**Table of density and mean nearest-neighbour distance for crystals that contain oxygen**

Below are 17 crystals that contain oxygen. For each, the table gives density and mean nearest-neighbour distance as calculated with PET-OMat-S in UPET 0.3.1.

| crystal | density (g/cm³) | mean nearest-neighbour distance (Å) |
|---|---|---|
| LaNbSi2O8 (I-4m2) | 4.719 | 1.756 |
| Sr3Tc2O8 (R-3m) | 4.811 | 1.976 |
| Ca3Nb2O8 (C2/m) | 3.634 | 1.969 |
| Ce2HfO6 (Immm) | 8.093 | 2.249 |
| TaVSb2O10 (Amm2) | 4.591 | 1.858 |
| Co3PdPt2O6 (C2/m) | 10.152 | 1.936 |
| CrSnO4 (Cmmm) | 5.769 | 1.964 |
| Li2ScGaO4 (C2/m) | 4.067 | 2.063 |
| Al2GaInO6 (Cm) | 4.979 | 1.866 |
| Nb2WO8 (Cmmm) | 6.053 | 1.935 |
| SrCoCO2 (P4/mmm) | 5.263 | 2.075 |
| Li2W2O7 (P-1) | 5.708 | 1.866 |
| FeSbO4 (I-4m2) | 5.167 | 2.000 |
| ErVO4 (I4_1/amd) | 5.800 | 1.831 |
| CrWO6 (Cmm2) | 5.053 | 1.741 |
| Zn2CdO3 (P3m1) | 5.834 | 2.024 |
| TaAlO4 (I4_1md) | 7.107 | 1.918 |

Sorting by mean nearest-neighbour distance does not put the density in any clear order. Co3PdPt2O6 and TaAlO4 have nearly the same mean nearest-neighbour distance, 1.936 Å and 1.918 Å. Their density differs clearly: 10.152 g/cm³ for Co3PdPt2O6, 7.107 g/cm³ for TaAlO4.

Not every crystal here is known to be makeable. Some are only hypothetical.